I calculated the change in volume per atom and distance to the site's neighbours of 16 point defects in crystals that contain silicon with GFN1-xTB, using tblite, and collect the results in the table below.

```
crystal    crystal structure                                              defect  change in volume (%)  mean distance to neighbours (Å)
Si4Ge3Sn                P3m1                                              25% Al                   4.8                            2.521
Si7SnC8                   Cm                           P-doped, cell of 32 atoms                   3.4                            2.258
Si6Ge5Sn                P3m1                                            16.7% Ga                   3.0                            2.542
Si5Ge4Sn                Imm2                                              10% Ga                   1.6                            2.534
NiSi                    Pmmn  6.25% Zn, +0.75% biaxial strain in the (001) plane                   1.6                            2.648
SiC                     R-3m                          Ga-doped, cell of 28 atoms                   1.3                            2.127
SiGe5                     R3                          Ga-doped, cell of 24 atoms                   0.9                            2.546
Si7Sn                     R3                                              25% Al                   0.9                            2.586
Si5Sn                   P3m1                          Mg-doped, cell of 24 atoms                   0.7                            2.617
Si3Ge3Sn2               P3m1                                            16.7% Al                   0.1                            2.524
SiGe6Sn5                P31m                           P-doped, cell of 36 atoms                  -0.7                            2.552
Si2Sn                  P-3m1                           P-doped, cell of 24 atoms                  -0.7                            2.526
Si3Sn                    R3m                           P-doped, cell of 28 atoms                  -0.7                            2.469
Si5Ge6Sn                P31m                           P-doped, cell of 36 atoms                  -0.9                            2.448
Si5Ge2Sn3                R3m                                             6.67% P                  -2.4                            2.430
Si2GeSn                 P3m1                           B-doped, cell of 36 atoms                  -3.1                            2.201
```

In this set, the distance to the site's neighbours is largest for NiSi with 6.25% Zn and smallest for Ga-doped SiC, at 2.648 Å and 2.127 Å respectively. In this table I find no clear relation between the distance to the site's neighbours and the change in volume per atom. A similar distance to the site's neighbours does not imply a similar change in volume per atom here. The distance to the site's neighbours of Si4Ge3Sn with 25% Al is 2.521 Å and that of Si5Ge4Sn with 10% Ga is 2.534 Å, but their changes in volume per atom are 4.8 % and 1.6 %.